This section reports calculated surface energy, minimum direct gap and ionisation energy for 17 films with (110) faces. All values were obtained with r2SCAN as implemented in the unnamed plane-wave code.

| crystal | crystal structure | film | surface energy (J/m²) | minimum direct gap (eV) | ionisation energy (eV) |
|---|---|---|---|---|---|
| BeO(110) | P4_2/mnm | 8.2 Å | 1.6 | 6.028 | 7.40 |
| KCl(110) | rock salt | 20.3 Å | 0.3 | 5.177 | 6.07 |
| AlN(110) | zinc blende | 15.6 Å | 2.5 | 3.541 | 5.82 |
| SrCaTe2(110) | P4/mmm | 16.2 Å | 0.3 | 2.175 | 4.75 |
| Rb2Se(110) | antifluorite | 17.2 Å | 0.2 | 2.064 | 3.48 |
| CuI(110) | zinc blende | 10.6 Å | 0.1 | 2.023 | 4.81 |
| GaN(110) | zinc blende | 9.5 Å | 2.0 | 2.011 | 5.94 |
| ZnCdO2(110) | P4/mmm | 9.2 Å | 0.6 | 1.954 | 4.68 |
| BAs(110) | zinc blende | 11.8 Å | 1.6 | 1.533 | 5.31 |
| Cd2SeS(110) | P4/mmm | 11.0 Å | 0.3 | 1.330 | 5.40 |
| HgZnTe2(110) | I-42d | 13.4 Å | 0.2 | 1.212 | 5.25 |
| InAgS2(110) | Pna2_1 | 10.6 Å | 0.5 | 1.125 | 6.03 |
| YSc3InN5(110) | I4mm | 9.2 Å | 1.1 | 1.095 | 3.59 |
| InSb(110) | zinc blende | 9.1 Å | 0.4 | 1.095 | 4.79 |
| Ba4P2O(110) | Cmce | 6.5 Å | 0.5 | 1.066 | 2.52 |
| InAs(110) | zinc blende | 10.8 Å | 0.6 | 0.954 | 5.09 |
| HfNiGe(110) | half-Heusler | 8.2 Å | 2.4 | 0.342 | 4.15 |

No clear relation between the surface energy and the ionisation energy can be seen in this table. Of the crystals in the table, AlN(110) has the highest surface energy at 2.5 J/m², and CuI(110) the lowest at 0.1 J/m².